Table entries give the minimum direct gap and mean nearest-neighbour distance for 6 crystals of two elements. These values come from revM06 calculations carried out in VASP 6.6.1. The mean atomic mass requires no calculation of the crystal. It is fixed by the composition.

<table>
<tr><th>crystal</th><th>minimum direct gap (eV)</th><th>mean nearest-neighbour distance (Å)</th><th>mean atomic mass (u)</th></tr>
<tr><td>Mg2C (antifluorite)</td><td>4.0</td><td>2.33</td><td>20</td></tr>
<tr><td>YN (rock salt)</td><td>3.3</td><td>2.45</td><td>51</td></tr>
<tr><td>Ca2C (antifluorite)</td><td>2.2</td><td>2.73</td><td>31</td></tr>
<tr><td>HgS (wurtzite)</td><td>1.8</td><td>2.57</td><td>116</td></tr>
<tr><td>HgTe (wurtzite)</td><td>1.4</td><td>2.83</td><td>164</td></tr>
<tr><td>HgSe (wurtzite)</td><td>1.2</td><td>2.67</td><td>140</td></tr>
</table>

- Where the minimum direct gap is larger, the mean nearest-neighbour distance is mostly smaller.
- The tendency does not hold for Ca2C and HgS: Ca2C has the larger minimum direct gap, 2.2 eV against 1.8 eV, but a larger mean nearest-neighbour distance, 2.73 Å against 2.57 Å.
- The mean nearest-neighbour distance increases at every step of the series HgS 2.57 Å, HgSe 2.67 Å, HgTe 2.83 Å.
- The mean nearest-neighbour distance ranges from 2.33 Å for Mg2C to 2.83 Å for HgTe.